The table below gives the band gap and electron affinity of 14 single layers, calculated with r2SCAN+D3(BJ) in VASP.

```
crystal    band gap (eV)  electron affinity (eV)
ZrSe3              0.865                     4.8
TiSn2S6            0.936                     5.8
SnSe2              1.121                     5.2
Bi2Te2S            1.224                     4.4
In2Te5             1.357                     3.9
Hf3SeS5            1.522                     5.0
NbS2Br2            1.909                     4.0
ZrNCl              2.206                     4.7
SbI3               2.451                     3.9
ZnCdH4O4           2.848                     1.5
BiClO              3.213                     4.5
Mg2H2O3            3.394                     0.6
FeSn2C6N6          4.186                     1.6
AsPO4              4.979                     4.2
```

Crystals with a larger band gap tend, on the whole, to have a smaller electron affinity. For BiClO and In2Te5 the tendency is reversed. The band gap is 3.213 eV for BiClO and 1.357 eV for In2Te5, while the electron affinity is 4.5 eV and 3.9 eV, so that the electron affinity of BiClO is larger despite its larger band gap. The electron affinity ranges from 0.6 eV for Mg2H2O3 to 5.8 eV for TiSn2S6.